## Volume per atom and shear modulus for a set of crystals that contain cobalt

The volume per atom and shear modulus of 12 crystals that contain cobalt are collected here. Each value is the result of a calculation with PET-OMat-S in UPET.

| crystal | volume per atom (Å³) | shear modulus (GPa) |
|---|---|---|
| CoCu2SnTe4 (C2) | 28.220 | 16 |
| CaMgCo4S8 (F-43m) | 17.655 | 30 |
| NbCoSi2 (Pmmm) | 13.377 | 50 |
| Ta4Al3Co8Ag (I4/mmm) | 13.360 | 62 |
| Co4RuSi10 (C2/m) | 13.204 | 61 |
| Fe2Co2NiPt3 (I4mm) | 13.036 | 60 |
| MgCo6Si5Ge (P-6m2) | 12.136 | 101 |
| Fe2CoNi4Pt (Pmmm) | 11.713 | 95 |
| FeCo6Pt (Cmcm) | 11.655 | 83 |
| TiCo6W (P-6m2) | 11.492 | 115 |
| MnCo2Si (Heusler) | 11.158 | 96 |
| MnFe2Co (Cmcm) | 10.224 | 141 |

The shear modulus mostly runs against the volume per atom. A larger volume per atom usually comes with a lower shear modulus. Compare Ta4Al3Co8Ag with Fe2Co2NiPt3. With 13.360 Å³ against 13.036 Å³, Ta4Al3Co8Ag has the larger volume per atom. Its shear modulus, however, is higher, at 62 GPa against 60 GPa. CoCu2SnTe4 has the largest volume per atom in the table, 28.220 Å³. The smallest volume per atom belongs to MnFe2Co, at 10.224 Å³.